# Mean nearest-neighbour distance and band gap of crystals of space group P-4m2

For this report, 7 crystals of space group P-4m2 were studied. Their mean nearest-neighbour distance and band gap, as calculated with MS-PBEl in VASP, are shown in the table.

| crystal | mean nearest-neighbour distance (Å) | band gap (eV) |
|---|---|---|
| MnCdTe2 | 2.7783 | 0.757 |
| Ga2SbP | 2.4847 | 0.327 |
| Nb2Co2SiGe | 2.4306 | 1.082 |
| Be2TeSe | 2.3229 | 2.281 |
| ZrTiNi2Ge2 | 2.4739 | 0.649 |
| Cd2TeSe | 2.7346 | 0.737 |
| Mg2TeSe | 2.6730 | 2.552 |

Among these crystals, the mean nearest-neighbour distance is largest for MnCdTe2 (2.7783 Å) and smallest for Be2TeSe (2.3229 Å). For this set of crystals, the band gap does not follow the mean nearest-neighbour distance in any obvious way.